Computed distance to the site's neighbours and maximum atomic spin moment for phosphorus-doped crystals

We ran HSE06 in the unnamed plane-wave code on 11 phosphorus-doped crystals. What came out is the distance to the site's neighbours and maximum atomic spin moment you see in the table.

| crystal | crystal structure | defect | mean distance to neighbours (Å) | max. spin moment of an atom (μB) |
|---|---|---|---|---|
| BaAl2Se2S2 | Cccm | P-doped, cell of 28 atoms | 2.36 | 0.4 |
| TiZnO3 | R3c | P-doped, cell of 40 atoms | 2.36 | 0.4 |
| Y2O3 | P-3m1 | P-doped, cell of 45 atoms | 2.72 | 0.6 |
| BaWO4 | I4_1/a | P-doped, cell of 24 atoms | 2.27 | 0.4 |
| CaSnO3 | R-3 | P-doped, cell of 40 atoms | 2.57 | 0.5 |
| MoBi6O12 | R-3 | P-doped, cell of 38 atoms | 2.62 | 0.5 |
| Ba2ZrO4 | I4/mmm | P-doped, cell of 35 atoms | 2.51 | 0.5 |
| In2O3 | R-3c | P-doped, cell of 30 atoms | 2.58 | 0.5 |
| Sc2Ge2O7 | C2/m | P-doped, cell of 33 atoms | 2.15 | 0.4 |
| BaLa2PdO5 | P4/mbm | P-doped, cell of 36 atoms | 2.17 | 0.3 |
| LaGaS2O | Pbcm | P-doped, cell of 40 atoms | 2.26 | 0.3 |

The distance to the site's neighbours runs from 2.15 Å for P-doped Sc2Ge2O7 up to 2.72 Å for P-doped Y2O3. Now compare the distance to the site's neighbours with the maximum atomic spin moment. A larger distance to the site's neighbours mostly comes with a larger maximum atomic spin moment. Here's an exception. The distance to the site's neighbours of P-doped LaGaS2O, 2.26 Å, is larger than the 2.15 Å of P-doped Sc2Ge2O7. Even so, the maximum atomic spin moment of P-doped LaGaS2O is smaller: 0.3 μB, where P-doped Sc2Ge2O7 has 0.4 μB.